Change in volume per atom and substitution energy of point defects in crystals that contain zirconium

The table below holds the change in volume per atom and substitution energy for 14 point defects in crystals that contain zirconium. All values are computed with SevenNet-0 in SevenNet 0.13.0.

| crystal | crystal structure | defect | change in volume (%) | substitution energy (eV) |
|---|---|---|---|---|
| ZrWMo2Si4 | Pmm2 | Sc-doped, cell of 32 atoms | 1.27 | -1.17 |
| ZrV2 | cubic Laves | Mn-doped, cell of 24 atoms | -0.53 | -0.85 |
| ZrH2 | I4/mmm | N-doped, cell of 48 atoms | 1.73 | -0.71 |
| Zr2TiN3 | I4/mmm | Hf-doped, cell of 30 atoms | -0.36 | -0.33 |
| ZrCo2 | cubic Laves | Ni-doped, cell of 24 atoms | 0.03 | -0.20 |
| Ba2SrZr2SnO9 | Cmmm | F-doped, cell of 30 atoms | 1.65 | -0.18 |
| ZrMo2 | cubic Laves | Mn-doped, cell of 24 atoms | -1.21 | 0.05 |
| ZrHfGe2O8 | I-4 | F-doped, cell of 24 atoms | 2.10 | 0.19 |
| ZrHf | WC type | Nb-doped, +2% biaxial strain in the (0001) plane, cell of 36 atoms | -0.47 | 0.35 |
| ZrHfSi2O8 | I-4 | F-doped, cell of 24 atoms | 1.43 | 0.74 |
| ZrHf3N4 | P4/mmm | B-doped, cell of 32 atoms | 1.40 | 1.61 |
| Zr3Ti2Si3 | P6_3/mcm | Ag-doped, cell of 32 atoms | 0.64 | 1.74 |
| Zr2Ti2CN3 | R-3m | H-doped, cell of 32 atoms | -0.04 | 2.33 |
| ZrNbC2 | R-3m | Mn-doped, cell of 28 atoms | -0.70 | 2.61 |

The change in volume per atom and the substitution energy appear unrelated in this set of crystals. The defects are neutral, and their energies are for atoms exchanged with the pure elements.